The table below lists the ionisation energy, band gap and electron affinity of 7 films with (100) faces, all calculated with TPSS in VASP. Before these calculations, all structures were relaxed with PBEsol.

```
crystal	crystal structure	film	ionisation energy (eV)	band gap (eV)	electron affinity (eV)
HfO2(100)	–	7 Å, O at the surface	5.7	3.841	1.88
ZrO2(100)	P4_2/nmc	5.4 Å	4.7	2.732	1.92
Sr2Li2TeC(100)	Pmn2_1	8.2 Å	2.3	0.336	2.00
HgCdTe2(100)	Pmn2_1	4.6 Å	5.4	2.048	3.31
ZnCl2(100)	Pna2_1	12.8 Å	7.2	3.560	3.60
ZnCd2SeS2(100)	I-4m2	6.1 Å	5.6	1.757	3.82
Ag2Se(100)	P2_12_12_1	9.0 Å	5.2	1.057	4.15
```

Among the crystals listed, HfO2(100) has the largest band gap, at 3.841 eV, while Sr2Li2TeC(100) has the smallest, at 0.336 eV. In general, the band gap rises with the ionisation energy, though not in every case. One departure concerns ZnCd2SeS2(100) and ZrO2(100). The ionisation energy is 5.6 eV for ZnCd2SeS2(100) and 4.7 eV for ZrO2(100), while the band gap is 1.757 eV and 2.732 eV respectively, so the band gap of ZnCd2SeS2(100) is smaller despite the higher ionisation energy.